Calculations with PySCF at the PBE level supply the electron affinity, ionisation energy and band gap of the 8 single layers assembled in the table. The geometries entering these calculations stem from an earlier relaxation with LDA.

| crystal | electron affinity (eV) | ionisation energy (eV) | band gap (eV) |
|---|---|---|---|
| GeSe | 3.252 | 4.11 | 0.855 |
| Ge4Se3S | 3.194 | 4.14 | 0.943 |
| Ge2SeS | 3.167 | 4.20 | 1.029 |
| Pb2SeS | 2.871 | 4.25 | 1.378 |
| Cd2SeS | 4.393 | 4.90 | 0.510 |
| MnSnP2S6 | 4.185 | 5.23 | 1.049 |
| HfSeS | 5.138 | 5.94 | 0.798 |
| HfSnS4 | 6.318 | 6.61 | 0.295 |

Of the crystals in the table, Pb2SeS has the largest band gap, at 1.378 eV, while HfSnS4 has the smallest, at 0.295 eV. In most of these crystals a larger electron affinity is matched by a smaller band gap, although this holds as a tendency rather than a rule. One departure from the trend concerns MnSnP2S6 and Ge4Se3S. Although the electron affinity of MnSnP2S6 is larger, at 4.185 eV compared with 3.194 eV, its band gap is larger, 1.049 eV against 0.943 eV.